The values below were calculated, not measured. They cover mean nearest-neighbour distances for 13 crystals of space group P2_1/c and were obtained with PET-OMat-S in UPET. Mean atomic masses were taken from the formulas and were not a result of the calculations.

| crystal | mean nearest-neighbour distance (Å) | mean atomic mass (u) |
|---|---|---|
| MgAlPO5 | 1.660 | 20 |
| ScTaO4 | 1.969 | 48 |
| NbNO | 2.039 | 41 |
| SbNO | 2.044 | 51 |
| LiLa2RuO6 | 2.071 | 48 |
| Na3ScF6 | 2.116 | 23 |
| CoP2 | 2.212 | 40 |
| MgP4 | 2.284 | 30 |
| RbBSe3 | 2.379 | 67 |
| Pd7Se2 | 2.495 | 100 |
| K3GaS3 | 2.681 | 40 |
| Ag2Se | 2.686 | 98 |
| Na3YCl6 | 2.693 | 37 |

The largest mean nearest-neighbour distance was found for Na3YCl6, at 2.693 Å. The smallest mean nearest-neighbour distance was that of MgAlPO5, at 1.660 Å. The data gave no sign of a clear link between mean nearest-neighbour distance and mean atomic mass.